# The mean nearest-neighbour distances of crystals that contain lead

Listed below are 9 crystals that contain lead together with their mean nearest-neighbour distances, as calculated in the unnamed plane-wave code at the HISS level. The mean atomic mass is simply read off from the formula of each crystal, not obtained from the calculations.

| crystal | structure | mean nearest-neighbour distance (Å) | mean atomic mass (u) |
|---|---|---|---|
| BaCa7Pb16 | Pm | 3.20 | 156 |
| Pb2Se3S | Fmm2 | 2.56 | 114 |
| CdAg2PbTeS3 | Cm | 2.56 | 95 |
| Pb2TeSe | Pmmm | 3.12 | 155 |
| CdCu2PbTeS3 | Cm | 2.42 | 84 |
| SiPbP2 | I-42d | 2.41 | 74 |
| ZnCu2PbSe4 | I-4 | 2.46 | 89 |
| Ba7CaPb16 | Pm | 3.25 | 180 |
| BaPb2 | CdI2 type | 3.23 | 184 |

There is a tendency, rather than a strict rule, for a larger mean nearest-neighbour distance to accompany a higher mean atomic mass. One case running against this is Ba7CaPb16, whose mean nearest-neighbour distance (3.25 Å) exceeds that of BaPb2 (3.23 Å) while its mean atomic mass (180 u) is lower than that of BaPb2 (184 u). Of the crystals listed, Ba7CaPb16 has the largest mean nearest-neighbour distance (3.25 Å) and SiPbP2 the smallest (2.41 Å).